Data brief: density and lattice parameter a of crystals of space group Imm2 that contain arsenic

Below are density and lattice parameter a of 7 crystals of space group Imm2 that contain arsenic. None of the values is measured. They were computed in the chgnet package with CHGNet 0.3.0. The formula determines the mean atomic mass. No calculation was involved.

\begin{tabular}{lrrr}
\hline
crystal & density (g/cm³) & a (Å) & mean atomic mass (u) \\
\hline
Al2BAsP2 & 3.04 & 3.67 & 33.6 \\
Al2GaSb2As & 4.44 & 4.28 & 73.7 \\
AlGa2SbAs2 & 4.73 & 4.12 & 73.0 \\
Ga3In2As3P2 & 4.90 & 4.06 & 72.6 \\
Al2In3Sb3As2 & 4.92 & 4.34 & 91.4 \\
Ga5SbAs4 & 5.13 & 4.11 & 77.0 \\
GaIn4As5 & 5.29 & 4.32 & 90.4 \\
\hline
\end{tabular}

For lattice parameter a, Al2In3Sb3As2 leads with 4.34 Å. Al2BAsP2 comes last with 3.67 Å. Sorting by lattice parameter a roughly sorts by mean atomic mass too. The crystals with a larger lattice parameter a mostly show a higher mean atomic mass. Al2GaSb2As and Ga5SbAs4 form an exception. Al2GaSb2As has a larger lattice parameter a (4.28 Å against 4.11 Å). Its mean atomic mass is lower all the same (73.7 u against 77.0 u). The 4 crystals that contain antimony have a mean lattice parameter a of 4.21 Å. The others average 4.02 Å.